Calculations with PBEsol in Quantum ESPRESSO gave the ionisation energy, mean nearest-neighbour distance and minimum direct gap shown below for 12 films with (010) faces.

\begin{tabular}{lrrrrr}
\hline
crystal & crystal structure & film & ionisation energy (eV) & mean nearest-neighbour distance (Å) & minimum direct gap (eV) \\
\hline
CaC2(010) & C2/c & 6.1 Å & 4.9 & 1.660 & 1.657 \\
SiSnSeO3(010) & – & 9 Å, Se at the surface & 5.5 & 1.881 & 0.809 \\
TaNbO5(010) & Cm & 5.8 Å & 6.2 & 1.869 & 2.564 \\
SrSO3(010) & P2\_1/m & 10.5 Å & 5.9 & 1.734 & 3.863 \\
SiGeO4(010) & P2\_1/c & 6.5 Å & 8.5 & 1.759 & 3.070 \\
V2O5(010) & Pmmn & 11.5 Å & 6.7 & 1.688 & 1.703 \\
TiO2(010) & Pbca & 4.6 Å & 8.1 & 1.819 & 3.474 \\
InBr(010) & Cmcm & 18.1 Å & 4.3 & 2.983 & 1.290 \\
AlBN2(010) & Cm & 4.1 Å & 4.9 & 1.566 & 1.473 \\
Mg3ZnO4(010) & C2/m & 7.5 Å & 4.6 & 2.028 & 1.380 \\
HfTiO4(010) & P2\_12\_12 & 10.1 Å & 6.8 & 1.890 & 2.928 \\
ZnSiAsP(010) & Cc & 7.7 Å & 5.3 & 2.295 & 0.857 \\
\hline
\end{tabular}

Of all entries, SrSO3(010) has the largest minimum direct gap (3.863 eV). The smallest belongs to SiSnSeO3(010) (0.809 eV). As a rule, the ionisation energy is higher for the crystals whose minimum direct gap is larger. The tendency does not hold for SrSO3(010) and HfTiO4(010). Although SrSO3(010) has the larger minimum direct gap, 3.863 eV against 2.928 eV, its ionisation energy of 5.9 eV is lower than the 6.8 eV of HfTiO4(010). For the 8 crystals that contain oxygen, the mean minimum direct gap is 2.474 eV, compared with 1.319 eV for the others.